## Maximum atomic spin moment, density and volume per atom in crystals of space group I4/m

Calculations with PBE, performed in the unnamed plane-wave code, provide the maximum atomic spin moment, density and volume per atom of 15 crystals of space group I4/m, which are shown in the table.

| crystal | max. spin moment of an atom (μB) | density (g/cm³) | volume per atom (Å³) |
|---|---|---|---|
| Sr2MgReS6 | 0.46 | 4.4 | 21.9 |
| Sr2RuSnO6 | 1.08 | 6.2 | 13.2 |
| Ce2AlRuO6 | 0.59 | 7.3 | 11.5 |
| Sc2AlRuO6 | 0.54 | 5.0 | 10.4 |
| VO2 | 0.79 | 3.8 | 12.1 |
| Sr2NiMoO6 | 1.56 | 5.7 | 12.4 |
| Sr2RuPbO6 | 1.33 | 6.7 | 14.5 |
| Mg4CuO5 | 0.60 | 4.1 | 9.6 |
| Sr2NiTeO6 | 1.55 | 5.9 | 12.8 |
| La2ScTiO6 | 0.44 | 6.0 | 12.9 |
| Sr2HfRuO6 | 1.08 | 6.9 | 13.2 |
| AlRuBi2O6 | 0.61 | 9.1 | 11.8 |
| TiRuPb2O6 | 1.05 | 8.7 | 12.5 |
| Fe4Co | 2.55 | 8.1 | 11.6 |
| La2AlRuO6 | 0.56 | 7.0 | 11.9 |

Among the crystals in the table, Fe4Co has the largest maximum atomic spin moment, at 2.55 μB, and La2ScTiO6 the smallest, at 0.44 μB. Sorting the crystals by density reveals no consistent pattern in their maximum atomic spin moment. Densities from PBE are usually slightly too low, because the volumes it gives are slightly larger than measured. These calculations say nothing about whether every crystal listed can actually be made, and some exist only on paper.